We calculated the minimum optical phonon frequency and Fermi velocity of 14 crystals with the Heusler structure with PBE, using VASP, and the results are given below.

```
crystal,min. optical phonon at Γ (cm⁻¹),mean Fermi velocity (×10⁵ m/s)
VCo2Ge,217.46,1.81
TiRe2Mo,174.73,4.10
Ti2NbPt,159.45,2.70
Al2NiW,154.76,3.90
Li2LuMg,154.44,3.07
AlGaNi2,150.18,7.07
TiCu2Ag,141.49,3.20
LiCd2Ru,129.26,4.32
ScCd2Ru,102.91,3.03
ScAg2Au,102.01,5.24
MgCd2Ag,92.05,13.03
Cd2AgAu,74.77,14.35
LiAg2Pb,72.77,9.72
Al2CdPd,40.80,7.14
```

Cd2AgAu had the highest Fermi velocity, 14.35 ×10⁵ m/s, and VCo2Ge the lowest, 1.81 ×10⁵ m/s. Where the minimum optical phonon frequency was higher, the Fermi velocity was usually lower. TiRe2Mo and ScCd2Ru went against this. TiRe2Mo had the higher minimum optical phonon frequency, 174.73 cm⁻¹ against 102.91 cm⁻¹, but its Fermi velocity, 4.10 ×10⁵ m/s, was higher than the 3.03 ×10⁵ m/s of ScCd2Ru.